### Table of Poisson's ratio and Young's modulus: crystals that contain silver

For 7 crystals that contain silver, the Poisson's ratio and Young's modulus were calculated with SevenNet-0+D3(BJ), using SevenNet. The values are collected below. Unlike the other columns, the mean atomic mass comes from the formula, not from the calculations.

| crystal | Poisson's ratio | Young's modulus (GPa) | mean atomic mass (u) |
|---|---|---|---|
| BaMgAg2P2O8 (P-3m1) | 0.343 | 90 | 41 |
| Ba2AgSbO6 (I4/m) | 0.341 | 93 | 60 |
| KNa4AgSb2 (R-3m) | 0.391 | 15 | 60 |
| YAgSO (Pmm2) | 0.356 | 69 | 61 |
| In4Cu3AgS8 (C2) | 0.394 | 39 | 63 |
| In2CuAgS4 (Ama2) | 0.408 | 32 | 66 |
| Mg2GaAgSe4 (I-42m) | 0.374 | 38 | 68 |

Of the crystals in the table, Ba2AgSbO6 has the highest Young's modulus, 93 GPa, and KNa4AgSb2 the lowest, 15 GPa. As a tendency, the crystals with the higher Young's moduli are those with the lower Poisson's ratios, with some exceptions.

This does not hold for In4Cu3AgS8 against KNa4AgSb2. With 39 GPa its Young's modulus is higher than the 15 GPa of KNa4AgSb2, but its Poisson's ratio is higher: 0.394 compared with 0.391. The mean Young's modulus is 84 GPa for the 3 crystals that contain oxygen and 31 GPa for those that do not.